# Outward shift of the neighbours, density of states near the Fermi level and defect formation energy of hafnium vacancies in crystals that contain nitrogen, as calculated

For 9 hafnium vacancies in crystals that contain nitrogen we calculated the outward shift of the neighbours, density of states near the Fermi level and defect formation energy with PBEsol in VASP, and the table collects the results.

| crystal | crystal structure | defect | mean outward shift of neighbours (Å) | DOS within 0.4 eV of the Fermi level (states/eV per atom) | defect formation energy (eV) |
|---|---|---|---|---|---|
| HfTi2N3 | I4/mmm | Hf vacancy, cell of 29 atoms | 0.1 | 0.330 | 3.53 |
| Hf2TiN3 | I4/mmm | Hf vacancy, cell of 29 atoms | 0.1 | 0.283 | 2.92 |
| Hf2TaNbN4 | P3m1 | Hf vacancy (site 2 of 2), cell of 31 atoms | 0.1 | 0.304 | 2.98 |
| HfTiN2 | P2/m | Hf vacancy (site 2 of 2), cell of 23 atoms | 0.1 | 0.339 | 3.26 |
| HfTi2CN2 | P-3m1 | Hf vacancy, cell of 23 atoms | 0.1 | 0.218 | 3.82 |
| Hf5CN4 | Immm | Hf vacancy (site 2 of 3), cell of 29 atoms | 0.1 | 0.229 | 4.14 |
| ZrHf4N5 | R3m | Hf vacancy (site 2 of 4), cell of 29 atoms | 0.2 | 0.312 | 3.33 |
| ZrHf3C2N2 | Pmm2 | Hf vacancy (site 2 of 3), cell of 31 atoms | 0.1 | 0.167 | 5.54 |
| HfTiCN | R3m | Hf vacancy, cell of 27 atoms | 0.1 | 0.197 | 5.79 |

If you sort by density of states near the Fermi level, the defect formation energy tends to drop as you go along. It is a tendency, not a strict rule. Not every pair fits. For the Hf vacancy in HfTi2N3 the density of states near the Fermi level is 0.330 states/eV per atom and for the Hf vacancy in Hf2TiN3 it is 0.283 states/eV per atom, so the Hf vacancy in HfTi2N3 is ahead there. Its defect formation energy, however, is higher: 3.53 eV for the Hf vacancy in HfTi2N3, 2.92 eV for the Hf vacancy in Hf2TiN3.

All defects here are neutral. Their energies assume that atoms are exchanged with the pure elements.